Using the unnamed code and PBEsol, we determined the static permittivity, refractive index, Poisson's ratio and elastic constant C11 of 6 crystals of two elements. The table summarizes these results.

| crystal | structure | static relative permittivity | long-wavelength refractive index | Poisson's ratio | C11 (GPa) |
|---|---|---|---|---|---|
| Si3N4 | I-43d | 10 | 2.18 | 0.26 | 374 |
| SrO | NiAs type | 15 | 2.00 | 0.27 | 154 |
| Ge3N4 | I-43d | 12 | 2.41 | 0.27 | 261 |
| BaO | NiAs type | 27 | 2.16 | 0.33 | 115 |
| Y2S3 | P-3m1 | 20 | 2.73 | 0.38 | 100 |
| Hf3N4 | I-43d | 14 | 2.57 | 0.42 | 150 |

The Poisson's ratio tended to fall as the elastic constant C11 rose. One deviation concerned Hf3N4 and BaO. Although Hf3N4 had the higher elastic constant C11, with 150 GPa against 115 GPa, its Poisson's ratio (0.42) was higher than that of BaO (0.33). The Poisson's ratio ranged from 0.26 for Si3N4 to 0.42 for Hf3N4.